For a first look at crystals that contain arsenic, the table shows the mean nearest-neighbour distance, density and formation energy of 11 of them, as calculated with PBE in GPAW 26.7.0. Keep in mind that PBE usually gives volumes slightly larger than measured, and so densities slightly too low.

```
crystal	mean nearest-neighbour distance (Å)	density (g/cm³)	formation energy (eV/atom)
GaAs (wurtzite)	2.494	5.008	-0.336
Al3As2P (C222)	2.429	3.198	-0.531
InAs (Pa-3)	2.647	5.875	-0.139
Nb2InAsS4 (P-3m1)	2.534	5.142	-0.805
InB2Bi2As (Cm)	2.303	7.631	0.495
BaPbAsBr (Pmm2)	2.978	4.314	-0.870
AlCuSnAs2 (Pmmm)	2.634	5.045	0.194
RbZn2AsS (I-4m2)	2.515	3.866	-0.508
Al2InSb2As (P3m1)	2.656	4.534	-0.181
Ta3As5 (Pmmm)	2.741	11.030	-0.067
Li3Sc2AlAs3I3 (P31m)	2.660	4.102	-0.936
```

The highest formation energy belongs to InB2Bi2As (0.495 eV/atom), and the lowest to Li3Sc2AlAs3I3 (−0.936 eV/atom). There is a tendency here: a higher formation energy usually goes along with a higher density. Here is one case that does not fit: the formation energy is −0.181 eV/atom for Al2InSb2As and −0.805 eV/atom for Nb2InAsS4, while the density is 4.534 g/cm³ for Al2InSb2As and 5.142 g/cm³ for Nb2InAsS4, so Al2InSb2As has the lower density of the two.